The table below gives the band gap, volume per atom and density of states near the Fermi level of 9 crystals of space group C2/m that contain sulfur, calculated with PBEsol in VASP 6.6.1. Unlike the other columns, the mean atomic mass is taken from the formula rather than from the calculations. Calculated band gaps from PBEsol generally fall short of measured ones.

```
crystal    band gap (eV)  volume per atom (Å³)  mean atomic mass (u)  DOS within 0.2 eV of the Fermi level (states/eV per atom)
Ti2FeS4              0.0                  14.7                 39.97                                                      0.550
Li2VNiS4             0.0                  14.7                 31.47                                                      0.558
VMo2S4               0.0                  15.3                 53.01                                                      0.560
LiCuAgS2             0.0                  18.4                 48.50                                                      0.253
CaTi2S4              0.0                  19.5                 37.72                                                      0.586
Ag2SnPbS4            0.0                  20.2                 83.74                                                      0.217
Cd5Se3S2             0.0                  21.3                 86.31                                                      0.132
Sb2S5                0.0                  22.8                 57.69                                                      0.293
Na4AuBiS4            0.0                  24.0                 62.61                                                      0.410
```

As a rule, though not without exceptions, the crystals with a higher mean atomic mass are also those with a larger volume per atom. An exception is VMo2S4 compared with CaTi2S4: although the mean atomic mass of VMo2S4 is higher (53.01 u against 37.72 u), its volume per atom is smaller (15.3 Å³ against 19.5 Å³). Another exception is found in Ag2SnPbS4 and Sb2S5. Although Ag2SnPbS4 has the higher mean atomic mass, at 83.74 u compared with 57.69 u, its volume per atom is smaller, being 20.2 Å³ against 22.8 Å³ for Sb2S5.